The table below lists density of states near the Fermi level and change in volume per atom for 12 point defects in crystals that contain platinum, calculated with r2SCAN in GPAW 26.7.0.

```
crystal,crystal structure,defect,DOS within 0.4 eV of the Fermi level (states/eV per atom),change in volume (%)
Hg4Pt,Im-3m,25% Mg,0.192,-2.98
Pt,fcc,12.5% Ni,1.254,-2.96
Pt2SiGe,Pmn2_1,25% Ga,0.226,-0.68
PdPtSi2,Pmc2_1,25% Zn,0.273,0.13
Al7Pt3WMo,P312,16.7% Ga,0.444,0.30
Al2PtRu,Heusler,25% Ga,0.345,0.64
Pt3IrSi4,Pm,25% Ga,0.172,1.63
PdPt2IrSi4,Pm,25% Ge,0.230,2.21
Pd3PtSi2Ge2,Pm,25% Sn,0.262,2.88
Ni4Pt3SiGe3,P3m1,16.7% Sb,0.420,3.06
Cu4Ag3Pt,Pmm2,25% Pd,0.339,3.24
LiPt2,cubic Laves,25% Bi,0.461,4.07
```

Density of states near the Fermi level does not follow change in volume per atom in any clear way across this table.